Using PET-OMat-S as implemented in UPET 0.3.1, the minimum optical phonon frequency, maximum zone-centre phonon frequency without LO shift and mean nearest-neighbour distance of 13 crystals of space group P2_1/c were calculated. The results are shown below. The mean atomic mass follows from the formula, so it is not a calculated result.

```
crystal	mean atomic mass (u)	min. optical phonon at Γ (cm⁻¹)	max. phonon at Γ, no LO shift (cm⁻¹)	mean nearest-neighbour distance (Å)
La2SnPbS6	79.61	-41	272.0	2.69
CrCoTe4	103.55	75	315.3	2.63
SrVAs2	72.10	30	339.1	2.56
ZrS2	51.78	59	380.9	2.55
HfSnS4	70.91	39	374.4	2.52
CoAgAs4	77.75	79	270.5	2.39
NiSeS	56.57	85	370.7	2.30
ZnCuS4	42.86	77	493.2	2.20
YNbO4	40.97	-154	781.7	2.04
ScNbO4	33.64	-167	749.0	2.02
HfVO4	48.90	-28	765.7	1.97
CrSe2O6	33.99	67	963.7	1.76
MgAlPO5	20.28	82	1140.2	1.66
```

The mean atomic mass and the maximum zone-centre phonon frequency without LO shift tend to move in opposite directions: a higher mean atomic mass usually comes with a lower maximum zone-centre phonon frequency without LO shift. For CrCoTe4 (mean atomic mass 103.55 u, maximum zone-centre phonon frequency without LO shift 315.3 cm⁻¹) and CoAgAs4 (mean atomic mass 77.75 u, maximum zone-centre phonon frequency without LO shift 270.5 cm⁻¹), the tendency fails: the higher mean atomic mass belongs to CrCoTe4, yet its maximum zone-centre phonon frequency without LO shift is higher.

Negative entries in the phonon table are used to denote imaginary frequencies. Where such a frequency appears, the structure is not stable as given.